The table lists the refractive index at 589 nm, extinction coefficient at 589 nm and band gap of 8 crystals of three elements, calculated with r2SCAN in VASP. Structures come from a prior relaxation with PBEsol. The mean atomic mass column is derived from each formula rather than computed.

| crystal | refractive index at 589 nm | mean atomic mass (u) | extinction coefficient at 589 nm | band gap (eV) |
|---|---|---|---|---|
| Ge4Te3Se (Pm) | 4.09 | 94 | 5.024 | 0.26 |
| TiAlAg6 (Pmm2) | 3.37 | 90 | 4.093 | 0.00 |
| TiAlRu6 (Pmm2) | 4.21 | 85 | 4.808 | 0.00 |
| LaLuO3 (Pnma) | 2.14 | 72 | 0.000 | 4.76 |
| LuYO3 (Pnma) | 2.08 | 62 | 0.000 | 5.01 |
| CuInS2 (I-42d) | 3.18 | 61 | 0.715 | 0.40 |
| TiAlCu6 (Pmm2) | 3.38 | 57 | 3.243 | 0.00 |
| KHS (Pmc2_1) | 1.60 | 24 | 0.000 | 3.47 |

Crystals with a higher refractive index at 589 nm mostly have a higher extinction coefficient at 589 nm as well. The tendency fails for TiAlRu6 and Ge4Te3Se. Although TiAlRu6 has the higher refractive index at 589 nm, 4.21 against 4.09, its extinction coefficient at 589 nm of 4.808 is lower than the 5.024 of Ge4Te3Se. A mean extinction coefficient at 589 nm of 4.048 holds for the 3 crystals that contain titanium. The remaining ones average 1.148.